# Crystals of space group Pnma that contain oxygen: calculated electronic permittivity and band gap

The following data cover 6 crystals of space group Pnma that contain oxygen. For each crystal they give the electronic permittivity and band gap, calculated with PBEsol in Quantum ESPRESSO 7.5.

```
crystal,electronic relative permittivity,band gap (eV)
NaSbO3,4.52,1.4
NaTaO3,5.27,2.7
PbCO3,4.20,3.2
GaHO2,3.81,3.6
BaCO3,2.90,4.4
YHO2,3.58,4.9
```

Of the crystals listed, NaTaO3 has the highest electronic permittivity, at 5.27. The lowest electronic permittivity belongs to BaCO3, at 2.90. Where the electronic permittivity is higher, the band gap is usually smaller. A counterexample is found in NaTaO3 and NaSbO3. With 5.27 against 4.52, NaTaO3 has the higher electronic permittivity. With 2.7 eV against 1.4 eV, its band gap is still larger than that of NaSbO3.

PBEsol tends to underestimate band gaps relative to measurement.